**Calculated Young's modulus, effective electron mass and longitudinal speed of sound of crystals of space group Pm-3m**

This table contains Young's modulus, effective electron mass and longitudinal speed of sound of 6 crystals of space group Pm-3m. The values come from AM05 calculations run in SIESTA 5.4.2.

```
crystal  Young's modulus (GPa)  electron mass (mₑ)  longitudinal speed of sound (km/s)
K4HI3                    15.25                 0.6                               2.692
K4I3Cl                   15.81                 0.4                               2.647
K4H3I                    18.43                 0.5                               3.463
K4ICl3                   19.71                 0.4                               3.284
Rb3NaF4                  37.63                 0.5                               3.641
RbNa3F4                  57.48                 0.5                               4.862
```

Where the longitudinal speed of sound is higher, the Young's modulus is usually higher too. Compared with K4I3Cl, K4HI3 has a higher longitudinal speed of sound (2.692 km/s against 2.647 km/s) but a lower Young's modulus (15.25 GPa against 15.81 GPa), contrary to the tendency. RbNa3F4 has the highest Young's modulus, at 57.48 GPa. K4HI3 has the lowest, at 15.25 GPa.